## Crystals of two elements: calculated shear modulus and density

For each of 15 crystals of two elements, we calculated the shear modulus and density with MACE-MPA-0, using MACE.

```
crystal	structure	shear modulus (GPa)	density (g/cm³)
TiSi2	P6_222	115.9	4.1
PdSb	NiAs type	27.8	9.0
CoPt	P4/mmm	111.9	15.6
Mn3Fe5	Cmm2	85.4	8.2
Al3Mo	I4/mmm	81.9	5.0
CuRu	R-3m	78.2	10.4
CoCu3	C2/c	56.9	8.8
WN	wurtzite	82.0	13.7
Mg2Hf	cubic Laves	37.9	5.9
FeCo6	R-3m	70.4	8.7
Ni2Cu3	C2/m	61.5	8.9
MgAl7	P-6m2	16.7	2.6
RuMo3	Fm-3m	43.3	10.6
NiPd	WC type	65.0	10.3
PaN	wurtzite	32.4	10.8
```

The density and the shear modulus appear to vary independently here. MgAl7 and CoPt mark the lower and upper limits of the density, with 2.6 g/cm³ and 15.6 g/cm³ respectively.